For 20 crystals that contain arsenic, the elastic constant C13, elastic constant C11 and density were calculated at the GFN1-xTB level using tblite. The results are collected in the following table.

```
crystal      structure  C13 (GPa)  C11 (GPa)  density (g/cm³)
In5As4P            I-4       48.6      72.76            5.413
In5As2P3         I-4m2       52.2      93.18            5.001
AlGa7As6P2          R3       32.7     107.52            4.977
AlGa5SbAs5        P3m1       30.4      81.93            4.925
GaInAsP          P-4m2       54.5     105.63            4.915
AlIn6As3P4         R3m       42.8      89.73            4.820
Ga3AlAs4          P3m1       24.7      99.00            4.750
Ga3AlAs4         P-4m2       37.7      87.77            4.750
In6AsP5          P-4m2       54.8     100.95            4.736
AlGa2As3          P3m1       34.3      98.91            4.665
GaAlAs2          I-42d       48.6      86.93            4.486
Ga3In3AsP5        P3m1       42.9     103.05            4.447
Al2Ga5As5P2        R3m       32.7     109.09            4.342
B2AsP            P-4m2       89.7     349.60            4.224
AlAs          wurtzite       37.6     106.14            3.901
Al5SbAs2P2       I-4m2       55.8     118.70            3.523
Al4As2PN         P-42m       56.9     103.27            3.329
B6AsN5           P-62m        3.5     756.76            2.969
Al3AsP2           P3m1       38.4     123.44            2.810
Al6AsP5             R3       35.1     121.87            2.528
```

No clear trend connects the density with the elastic constant C13 for these crystals.